Calculated ionisation energy and electron affinity for films with (001) faces that contain oxygen

Below are ionisation energy and electron affinity of 8 films with (001) faces that contain oxygen. We calculated them with GPAW at the r2SCAN level.

<table>
<tr><th>crystal</th><th>crystal structure</th><th>film</th><th>ionisation energy (eV)</th><th>electron affinity (eV)</th></tr>
<tr><td>BaO2(001)</td><td>I4/mmm</td><td>13.7 Å</td><td>4.586</td><td>1.869</td></tr>
<tr><td>HfO2(001)</td><td>rutile</td><td>8.0 Å</td><td>5.438</td><td>1.660</td></tr>
<tr><td>MgGeO2(001)</td><td>Pnma</td><td>15.1 Å</td><td>5.439</td><td>3.634</td></tr>
<tr><td>AgO(001)</td><td>P2_1/c</td><td>10.7 Å</td><td>5.889</td><td>5.836</td></tr>
<tr><td>HfSnO4(001)</td><td>P2_1/c</td><td>10.7 Å</td><td>6.974</td><td>3.914</td></tr>
<tr><td>BiVO4(001)</td><td>I4_1/a</td><td>11.6 Å</td><td>7.488</td><td>4.956</td></tr>
<tr><td>TiO2(001)</td><td>P2_1/c</td><td>7.5 Å</td><td>8.035</td><td>4.724</td></tr>
<tr><td>NaIO4(001)</td><td>I4_1/a</td><td>8.8 Å</td><td>8.629</td><td>5.424</td></tr>
</table>

Where the electron affinity is larger, the ionisation energy is usually higher too. Compare AgO(001) (electron affinity 5.836 eV, ionisation energy 5.889 eV) with TiO2(001) (electron affinity 4.724 eV, ionisation energy 8.035 eV). Here the crystal with the larger electron affinity has the lower ionisation energy. The electron affinity ranges from 1.660 eV for HfO2(001) to 5.836 eV for AgO(001).